Density and lattice parameter a of crystals of space group I422 that contain lead

The following table holds 10 crystals of space group I422 that contain lead. For each of them the density and lattice parameter a were calculated with PBE, and the program used was GPAW 26.7.0.

```
crystal	density (g/cm³)	a (Å)
AuRhPb4	12.62	7.1116
HgPtPb4	12.53	7.5582
AuPdPb4	12.24	7.2106
CoAuPb4	12.21	7.1605
NiAuPb4	12.17	7.2121
HgRhPb4	11.99	7.3733
AgAuPb4	11.67	7.4318
CoHgPb4	11.53	7.4682
NiHgPb4	11.50	7.5237
CaPbB4C4	4.80	5.3808
```

The lattice parameter a is largest for HgPtPb4, at 7.5582 Å, and smallest for CaPbB4C4, at 5.3808 Å. The lattice parameter a and the density do not appear to be related in any clear way here. Splitting the table in two, we find a mean lattice parameter a of 7.4809 Å for the 4 crystals that contain mercury and of 6.9179 Å for the rest.

As a rule, PBE gives volumes a little above the measured values, and densities correspondingly a little below them.